## Crystals that contain oxygen: calculated longitudinal speed of sound, birefringence and elastic constant C13

For 9 crystals that contain oxygen I computed the longitudinal speed of sound, birefringence and elastic constant C13 with PBEsol. The calculations were carried out in VASP 6.6.1, and the table summarizes the results.

| crystal | structure | longitudinal speed of sound (km/s) | birefringence, extraordinary less ordinary index | C13 (GPa) |
|---|---|---|---|---|
| AlGaO3 | R3m | 8.37 | −0.10 | 107.7 |
| ScGaO3 | R32 | 7.84 | −0.07 | 131.7 |
| CuScO2 | P6_3/mmc | 6.74 | −0.16 | 109.1 |
| ScAlGaBiO6 | R3 | 6.22 | −0.04 | 85.3 |
| BaLaAlO4 | I4mm | 6.09 | 0.03 | 104.2 |
| LuScO3 | R3m | 6.06 | 0.00 | 116.5 |
| SiO2 | I-42d | 5.17 | 0.00 | 13.1 |
| CaTeO4 | I4_1/a | 5.07 | 0.01 | 43.5 |
| KO | P6_3/mmc | 4.54 | 0.06 | 15.0 |

As a rule, though not without exception, a crystal with a higher birefringence has a lower longitudinal speed of sound here. I find a departure from this tendency in BaLaAlO4 and SiO2. The birefringence is 0.03 for BaLaAlO4 and 0.00 for SiO2, so it is higher for BaLaAlO4, yet the longitudinal speed of sound of BaLaAlO4, 6.09 km/s, is higher than the 5.17 km/s of SiO2. The 3 crystals that contain gallium have a mean longitudinal speed of sound of 7.48 km/s, compared with 5.61 km/s for the remaining ones.